# Elastic constant C44, entropy at 298 K, minimum direct gap and longitudinal speed of sound across crystals of space group P2_13

The table below covers 10 crystals of space group P2_13 and gives the elastic constant C44, entropy at 298 K, minimum direct gap and longitudinal speed of sound of each. PBEsol calculations in VASP supply every value.

| crystal | C44 (GPa) | entropy at 298 K (J/(K·mol of atoms)) | minimum direct gap (eV) | longitudinal speed of sound (km/s) |
|---|---|---|---|---|
| IrSbTe | 73.4 | 34.29 | 1.054 | 4.763 |
| IrSbSe | 75.2 | 31.81 | 1.351 | 4.925 |
| IrAsSe | 88.2 | 28.23 | 1.771 | 5.373 |
| IrSbS | 80.7 | 27.92 | 1.516 | 5.243 |
| SnSO | 19.0 | 25.87 | 0.353 | 4.767 |
| CoSbS | 80.0 | 25.71 | 0.697 | 5.915 |
| HfSO | 63.9 | 23.12 | 3.462 | 5.296 |
| CoAsS | 99.6 | 21.67 | 1.114 | 6.922 |
| ZrSO | 57.5 | 21.39 | 3.038 | 6.551 |
| TiSO | 58.2 | 19.05 | 1.637 | 7.580 |

As a rule, though not without exceptions, the longitudinal speed of sound is lower where the entropy at 298 K is higher. The tendency does not hold for IrAsSe and SnSO. Although IrAsSe has a higher entropy at 298 K (28.23 J/(K·mol of atoms), against 25.87 J/(K·mol of atoms) for SnSO), its longitudinal speed of sound of 5.373 km/s is higher than the 4.767 km/s of SnSO. The table's highest longitudinal speed of sound belongs to TiSO (7.580 km/s), its lowest to IrSbTe (4.763 km/s). The entropy at 298 K hardly separates SnSO (25.87 J/(K·mol of atoms)) from CoSbS (25.71 J/(K·mol of atoms)), yet their longitudinal speeds of sound differ clearly, at 4.767 km/s and 5.915 km/s.